### Results for crystals of three elements: density and volume per atom

The table below covers 15 crystals of three elements. Its columns give the density and volume per atom. None of these values was measured. They come from PET-OMAD-S calculations in UPET. Unlike the other columns, the mean atomic mass depends only on the formula.

```
crystal	density (g/cm³)	volume per atom (Å³)	mean atomic mass (u)
TiVB2 (C2/m)	5.22	9.570	30.1
LiOsO3 (R-3c)	8.37	9.729	49.0
ScGaO3 (Cm)	4.85	11.140	32.5
Mo3Si5C8 (P3m1)	4.87	11.178	32.8
MgCo6Ge6 (P6/mmm)	8.21	12.654	62.6
NiIrSi2 (Pmn2_1)	9.71	13.127	76.8
PtWSi (Pnma)	15.74	14.311	135.7
ZrTaV4 (Cm)	8.64	15.245	79.3
Zr3Zn4W3 (Amm2)	11.01	16.396	108.7
Ti2GaSi (P6_3/mmc)	4.88	16.470	48.4
Ag6SiSb (Pmm2)	9.52	17.377	99.6
LuInAu2 (Heusler)	14.32	19.818	170.9
LuBS3 (R-3c)	4.55	20.569	56.4
GaIn5P6 (P3m1)	4.68	24.534	69.1
In4Bi3Sb (P-43m)	6.77	37.063	151.0
```

The highest density belongs to PtWSi (15.74 g/cm³). The lowest density belongs to LuBS3 (4.55 g/cm³). Compare the mean atomic mass with the density. On the whole, a higher mean atomic mass comes with a higher density. The tendency does not always hold. For LuBS3 the mean atomic mass is 56.4 u, for TiVB2 it is 30.1 u. The density of LuBS3 is 4.55 g/cm³, which is lower than the 5.22 g/cm³ of TiVB2. Heavier atoms do not always mean a denser crystal. In LuBS3, the volume per atom is 20.569 Å³, compared with 9.570 Å³ in TiVB2. That larger volume is why LuBS3 ends up less dense than TiVB2, despite its heavier atoms. Among the crystals that contain gallium, 3 in all, the mean density is 4.80 g/cm³. Among the others it is 8.91 g/cm³.